Values of defect formation energy and maximum gap near the Fermi level obtained for point defects in crystals that contain oxygen

Using VASP with rev-vdW-DF2, the defect formation energy and maximum gap near the Fermi level were computed for 7 point defects in crystals that contain oxygen. The table below summarises the results.

```
crystal  crystal structure                                      defect  defect formation energy (eV)  max. gap near the Fermi level (eV)
MgPbO2                P4mm  Mg vacancy (site 1 of 3), cell of 23 atoms                          7.06                               1.353
CrBrO                 Pmmn                Cr vacancy, cell of 23 atoms                          2.75                               0.201
NiPO3                 C2/m   O vacancy (site 2 of 2), cell of 29 atoms                          2.11                               0.440
MnH2O2                C2/m            H interstitial, cell of 31 atoms                          2.21                               0.468
SiO2                I4/mcm           Si interstitial, cell of 25 atoms                          3.81                               2.212
Mg2H2O3              P-3m1            O interstitial, cell of 29 atoms                          1.33                               4.105
BiBrO               P4/nmm            O interstitial, cell of 25 atoms                          0.58                               2.028
```

The values did not reveal any clear connection between the defect formation energy and the maximum gap near the Fermi level. No crystal in the table exceeded the Mg vacancy in MgPbO2 in defect formation energy (7.06 eV), and none fell below the O interstitial in BiBrO (0.58 eV).